Calculated values of effective electron mass, effective hole mass and mean nearest-neighbour distance follow for 11 crystals of space group R3m. Method: optB88-vdW. Program: CP2K.

```
crystal      electron mass (mₑ)  hole mass (mₑ)  mean nearest-neighbour distance (Å)
Al2SbAs                     0.1           0.192                               2.5433
MgZnSe2                     0.1           0.298                               2.5212
BiSbTeSe2                   0.1           0.173                               2.9725
GeBiSbTe4                   0.2           0.214                               3.0547
AlGa4N5                     0.2           0.409                               1.9495
Ge4PbTe2Se3                 0.2           0.342                               2.8313
Cd3PbS4                     0.2           0.973                               2.6107
Al7Sb2P5                    0.4           0.306                               2.4191
GaInAsCl                    0.5           0.324                               2.6433
ScInAsCl                    1.2           1.246                               2.6543
YAgI2F2                     2.9           0.725                               2.5340
```

The mean nearest-neighbour distance ranges from 1.9495 Å for AlGa4N5 to 3.0547 Å for GeBiSbTe4. There is no clear trend between the mean nearest-neighbour distance and the effective hole mass here.